Crystals that contain lanthanum compared by minimum direct gap and formation energy

The table lists minimum direct gap and formation energy for 18 crystals that contain lanthanum. All values were calculated with revTPSS in VASP.

```json
[
  {"crystal": "LaScAl2O6", "structure": "I-42m", "minimum direct gap (eV)": 3.05, "formation energy (eV/atom)": -3.2721},
  {"crystal": "LaScAl2O6", "structure": "Imm2", "minimum direct gap (eV)": 3.73, "formation energy (eV/atom)": -3.2969},
  {"crystal": "LaAl2BiO6", "structure": "P-3m1", "minimum direct gap (eV)": 2.53, "formation energy (eV/atom)": -2.5116},
  {"crystal": "LaYAl2O6", "structure": "I-42m", "minimum direct gap (eV)": 3.61, "formation energy (eV/atom)": -3.3900},
  {"crystal": "LaLuO3", "structure": "P3m1", "minimum direct gap (eV)": 4.46, "formation energy (eV/atom)": -3.4914},
  {"crystal": "KLaZr2O6", "structure": "P4/mmm", "minimum direct gap (eV)": 3.32, "formation energy (eV/atom)": -3.2250},
  {"crystal": "Sr2LaNbO6", "structure": "I4/m", "minimum direct gap (eV)": 3.20, "formation energy (eV/atom)": -2.9326},
  {"crystal": "La2CdS4", "structure": "spinel", "minimum direct gap (eV)": 1.20, "formation energy (eV/atom)": -1.6545},
  {"crystal": "KLaSn2O6", "structure": "P4/mmm", "minimum direct gap (eV)": 1.98, "formation energy (eV/atom)": -2.1780},
  {"crystal": "LaYAl2O6", "structure": "P-3m1", "minimum direct gap (eV)": 3.69, "formation energy (eV/atom)": -3.1753},
  {"crystal": "KLaHf2O6", "structure": "P4/mmm", "minimum direct gap (eV)": 3.74, "formation energy (eV/atom)": -3.3143},
  {"crystal": "KLaTi2O6", "structure": "P4/mmm", "minimum direct gap (eV)": 2.13, "formation energy (eV/atom)": -3.0949},
  {"crystal": "LaScAl2O6", "structure": "P-3m1", "minimum direct gap (eV)": 3.93, "formation energy (eV/atom)": -3.1229},
  {"crystal": "LaLuAl2O6", "structure": "P-3m1", "minimum direct gap (eV)": 3.75, "formation energy (eV/atom)": -3.1704},
  {"crystal": "LaYAl2O6", "structure": "Imm2", "minimum direct gap (eV)": 4.10, "formation energy (eV/atom)": -3.3948},
  {"crystal": "LaScB2S6", "structure": "R-3", "minimum direct gap (eV)": 2.23, "formation energy (eV/atom)": -1.1663},
  {"crystal": "LaAl2BiO6", "structure": "I-42m", "minimum direct gap (eV)": 2.61, "formation energy (eV/atom)": -2.7869},
  {"crystal": "LaLuAl2O6", "structure": "Imm2", "minimum direct gap (eV)": 4.36, "formation energy (eV/atom)": -3.3733}
]
```

The minimum direct gap and the formation energy tend to move in opposite directions. Crystals with a larger minimum direct gap mostly have a lower formation energy. Compare LaScAl2O6 (P-3m1) with LaYAl2O6 (I-42m). The minimum direct gap of LaScAl2O6 (P-3m1) is larger, at 3.93 eV against 3.61 eV. The formation energy of LaScAl2O6 (P-3m1) is higher, at -3.1229 eV/atom against -3.3900 eV/atom. This breaks the trend.

The tendency also breaks for LaLuAl2O6 (P-3m1) and LaScAl2O6 (I-42m). LaLuAl2O6 (P-3m1) leads in minimum direct gap with 3.75 eV to 3.05 eV. Its formation energy of -3.1704 eV/atom is nonetheless higher than the -3.2721 eV/atom found for LaScAl2O6 (I-42m). The series KLaTi2O6 -3.0949 eV/atom, KLaZr2O6 -3.2250 eV/atom, KLaHf2O6 -3.3143 eV/atom changes one element, moving down its group. The formation energy decreases every time. No crystal here exceeds LaScB2S6 in formation energy, at -1.1663 eV/atom. None falls below LaLuO3, at -3.4914 eV/atom.